I calculated the lattice parameters a for 8 crystals of space group P3m1 that contain oxygen with rev-vdW-DF2, using Quantum ESPRESSO, and list the results below. I did not calculate the mean atomic mass. It follows from the chemical formula.

| crystal | mean atomic mass (u) | a (Å) |
|---|---|---|
| ZrCuGe2O5 | 42.2 | 3.1985 |
| MgGe2SnO5 | 40.9 | 3.2194 |
| ZnSnPb2O5 | 75.4 | 3.3470 |
| PtSO | 81.0 | 3.3695 |
| SnSO | 55.6 | 3.4519 |
| PtSeO | 96.7 | 3.4677 |
| SnPbCO | 88.5 | 3.6646 |
| PtTeO | 112.9 | 3.6650 |

At the top end of lattice parameter a is PtTeO with 3.6650 Å. At the bottom end is ZrCuGe2O5 with 3.1985 Å. As a rule, a larger lattice parameter a goes with a higher mean atomic mass in this table, with some exceptions.

The tendency does not hold for MgGe2SnO5 and ZrCuGe2O5. Although MgGe2SnO5 has the larger lattice parameter a, 3.2194 Å compared with 3.1985 Å, its mean atomic mass of 40.9 u is lower than the 42.2 u of ZrCuGe2O5. SnSO and PtSeO have nearly the same lattice parameter a (3.4519 Å and 3.4677 Å) but clearly different mean atomic mass (55.6 u and 96.7 u).

Calculations of this kind do not show whether all of these crystals can be made, and some of them exist only on paper.